Using VASP with AM05, substitution energy and change in volume per atom were computed for 7 point defects in crystals that contain germanium, and these values make up the table below.

<table>
<tr><th>crystal</th><th>crystal structure</th><th>defect</th><th>substitution energy (eV)</th><th>change in volume (%)</th></tr>
<tr><td>Si7Ge5</td><td>R3</td><td>Sb-doped, cell of 24 atoms</td><td>0.92</td><td>2.093</td></tr>
<tr><td>SiGe2</td><td>P3m1</td><td>Sb-doped, cell of 24 atoms</td><td>0.88</td><td>2.795</td></tr>
<tr><td>SiGe3</td><td>P-6m2</td><td>In-doped, cell of 32 atoms</td><td>0.82</td><td>1.335</td></tr>
<tr><td>SiGe</td><td>Cm</td><td>Al-doped, cell of 32 atoms</td><td>0.77</td><td>0.528</td></tr>
<tr><td>SiGe2Sn</td><td>R3m</td><td>Sb-doped, cell of 28 atoms</td><td>0.53</td><td>0.484</td></tr>
<tr><td>Si3Ge4Sn</td><td>Amm2</td><td>Sb-doped, −2% biaxial strain in the (001) plane, cell of 32 atoms</td><td>0.49</td><td>0.351</td></tr>
<tr><td>Li2GePbS4</td><td>I-42m</td><td>Al-doped, cell of 32 atoms</td><td>-0.39</td><td>0.235</td></tr>
</table>

If the rows are compared pairwise, the one with the larger change in volume per atom usually also has the higher substitution energy. Compare Sb-doped SiGe2 with Sb-doped Si7Ge5. With 2.795 % against 2.093 %, Sb-doped SiGe2 has the larger change in volume per atom, and still its substitution energy is lower: 0.88 eV against 0.92 eV. Of all entries, Sb-doped SiGe2 shows the largest change in volume per atom (2.795 %), while Al-doped Li2GePbS4 shows the smallest (0.235 %). Here the defects carry no charge, and the energies assume atoms are exchanged with the pure elements.